**Results for crystals of space group P6/mmm that contain platinum: density, density of states near the Fermi level and volume per atom**

The table lists the density, density of states near the Fermi level and volume per atom of 13 crystals of space group P6/mmm that contain platinum, calculated with r2SCAN in VASP.

```
crystal   density (g/cm³)  DOS within 0.2 eV of the Fermi level (states/eV per atom)  volume per atom (Å³)
PtGe2               11.15                                                        0.7                  16.9
LaCu3Pt2            11.82                                                        0.3                  16.8
NaAlPt3             12.33                                                        0.3                  17.1
LaGa2Pt3            13.06                                                        0.3                  18.3
NaPt3B              13.88                                                        0.3                  14.8
LaPt3B              13.88                                                        0.4                  17.6
LiPt3B              13.98                                                        0.3                  14.3
NaPt3C              14.04                                                        0.2                  14.7
PtPb                14.15                                                        0.7                  23.6
CaPt5               15.45                                                        0.5                  18.2
BaPt5               15.87                                                        0.6                  19.4
AgPt3B              15.95                                                        0.3                  14.7
YbPt5               17.74                                                        0.6                  17.9
```

A larger volume per atom tends to go with a higher density of states near the Fermi level in this table. Counter to this tendency, the density of states near the Fermi level of LaGa2Pt3 (0.3 states/eV per atom) is lower than that of PtGe2 (0.7 states/eV per atom), even though the volume per atom of LaGa2Pt3 is larger (18.3 Å³ vs 16.9 Å³).

The volume per atom ranges from 14.3 Å³ for LiPt3B to 23.6 Å³ for PtPb. Averaged over the 4 crystals that contain boron, the volume per atom is 15.4 Å³, compared with 18.1 Å³ for the rest.